Listed below are 13 crystals of space group Pmm2 with their minimum direct gap, volume per atom and density. The values were calculated in VASP 6.6.1 at the LAK level. The mean atomic mass in the table was not a result of the calculations but followed from the formula.

```
crystal     minimum direct gap (eV)  volume per atom (Å³)  density (g/cm³)  mean atomic mass (u)
Sc2SnPbO6                     1.749                 16.58            5.127                    51
ZrSn2Pb3O9                    2.947                 14.44            8.389                    73
MgZn3O4                       1.868                 12.20            4.841                    36
Al4As3P                       2.161                 22.80            3.310                    45
In3BAs2P2                     0.468                 23.85            4.936                    71
AlInSbP                       0.691                 28.35            4.312                    74
AlIn3As2P2                    1.241                 26.57            4.556                    73
Ca3SbAs                       1.310                 37.14            2.834                    63
Ba2ScTaO6                     2.276                 14.50            6.833                    60
ZrHfSn2O6                     2.435                 14.72            6.803                    60
SnPbBi2O6                     1.450                 17.61            7.920                    84
KScHf2O6                      4.411                 14.24            6.264                    54
GaIn3As3P                     0.546                 27.56            5.046                    84
```

The largest minimum direct gap in the table, 4.411 eV, was found for KScHf2O6. The smallest, 0.468 eV, was found for In3BAs2P2. Crystals with a larger volume per atom mostly had a smaller minimum direct gap.

One counterexample was Ca3SbAs, whose volume per atom of 37.14 Å³ was larger than that of In3BAs2P2, at 23.85 Å³. Its minimum direct gap, 1.310 eV, was nevertheless larger than the 0.468 eV found for In3BAs2P2. Of the crystals in the table, 4 contain indium. Their minimum direct gap averaged 0.737 eV, whereas the others averaged 2.290 eV. A pair with nearly equal volume per atom was Ba2ScTaO6, at 14.50 Å³, and KScHf2O6, at 14.24 Å³. The minimum direct gap was 2.276 eV for the first and 4.411 eV for the second.